## Computed longitudinal speed of sound and elastic constant C33 across crystals that contain oxygen

The longitudinal speed of sound and elastic constant C33 of 15 crystals that contain oxygen were computed in LAMMPS at the rigid-ion Morse level and are listed here.

| crystal | structure | longitudinal speed of sound (km/s) | C33 (GPa) |
|---|---|---|---|
| Zr2SiGeO8 | I-4m2 | 8.7 | 429.18 |
| Mg2ScAl3O8 | R-3m | 9.2 | 373.80 |
| MgNi2O3 | P-3m1 | 7.7 | 334.88 |
| Mg5Zn2O7 | R-3m | 8.2 | 321.22 |
| Mg3ZnO4 | R-3m | 8.4 | 319.62 |
| Ba3Ti2SnO9 | P-3m1 | 6.6 | 317.93 |
| MgGeO3 | R-3 | 8.0 | 304.40 |
| Ba3ZrSn2O9 | P-3m1 | 6.5 | 284.64 |
| Mn2NiO3 | P-3m1 | 6.7 | 264.53 |
| MgTiZnSnO6 | R3 | 6.7 | 238.76 |
| Ca2ZnO3 | P-3m1 | 6.8 | 232.85 |
| Ba2ZrO4 | I4/mmm | 5.5 | 193.64 |
| Sr3MgO4 | P4/mmm | 5.5 | 190.61 |
| MnZn5O6 | P3m1 | 5.7 | 161.76 |
| Mg2Zn3O5 | I-4m2 | 6.4 | 156.27 |

Crystals with a higher elastic constant C33 mostly have a higher longitudinal speed of sound as well. The tendency fails for Ba3Ti2SnO9 and Ca2ZnO3. Although Ba3Ti2SnO9 has the higher elastic constant C33, 317.93 GPa against 232.85 GPa, its longitudinal speed of sound of 6.6 km/s is lower than the 6.8 km/s of Ca2ZnO3. With almost equal elastic constants C33 of 319.62 GPa and 317.93 GPa, the crystals Mg3ZnO4 and Ba3Ti2SnO9 still differ in longitudinal speed of sound, at 8.4 km/s and 6.6 km/s.